Worked example with crystals that contain selenium: formation energy and volume per atom

In this example, MACE and MACE-MPA-0 were used to calculate the formation energy and volume per atom for 11 crystals that contain selenium, and the results are collected in the table below.

| crystal | formation energy (eV/atom) | volume per atom (Å³) |
|---|---|---|
| NaCrSe2 (R-3m) | -0.8118 | 21.3 |
| Zn4Cd2Se3S3 (Cm) | -0.6966 | 23.8 |
| HfTiSe4 (P-4m2) | -0.8602 | 22.8 |
| CaCu2SnSe4 (I-4) | -0.6275 | 26.5 |
| CaSeO4 (P6_222) | -1.8218 | 17.2 |
| MgSeO (R3) | -1.3799 | 15.3 |
| Sn4Pb6Te6SeS3 (C2) | -0.4027 | 31.6 |
| Ta4GaTe4Se4 (F-43m) | -0.6128 | 25.8 |
| In2CuAgTe2Se2 (C2) | -0.3673 | 30.1 |
| Zn2SeS (Ima2) | -0.7583 | 21.9 |
| Pb3TeSe2 (C2/m) | -0.5181 | 32.0 |

As a general pattern, the volume per atom tends to be larger where the formation energy is higher. Some crystals may not follow it. Looking closely, In2CuAgTe2Se2 and Pb3TeSe2 do not fit the pattern. The formation energy is -0.3673 eV/atom for In2CuAgTe2Se2 and -0.5181 eV/atom for Pb3TeSe2, while the volume per atom is 30.1 Å³ for In2CuAgTe2Se2 and 32.0 Å³ for Pb3TeSe2, so the volume per atom of In2CuAgTe2Se2 is smaller.